For 6 crystals that contain indium, the mean nearest-neighbour distance, product of resistivity and mean free path and Drude plasma energy were computed with r2SCAN using the unnamed code, and the results are given in the table.

| crystal | mean nearest-neighbour distance (Å) | resistivity × mean free path (×10⁻¹⁶ Ω m²) | Drude plasma energy (eV) |
|---|---|---|---|
| Y3InO (Pm-3m) | 2.5833 | 15.6 | 3.844 |
| InMo3 (P4/mmm) | 2.7464 | 15.2 | 3.723 |
| In2Pd (P4/mmm) | 2.8198 | 10.8 | 7.013 |
| InAuSn (half-Heusler) | 2.8728 | 13.1 | 6.691 |
| Sc3In (Cu3Au type) | 3.1994 | 11.0 | 3.298 |
| InAu3 (I4/mmm) | 2.9428 | 9.6 | 8.261 |

Across the table, the mean nearest-neighbour distance is usually smaller where the product of resistivity and mean free path is larger. The tendency does not hold for InAuSn and In2Pd: InAuSn has the larger product of resistivity and mean free path of the two, 13.1 ×10⁻¹⁶ Ω m² against 10.8 ×10⁻¹⁶ Ω m², but its mean nearest-neighbour distance, 2.8728 Å, is larger than that of In2Pd, 2.8198 Å.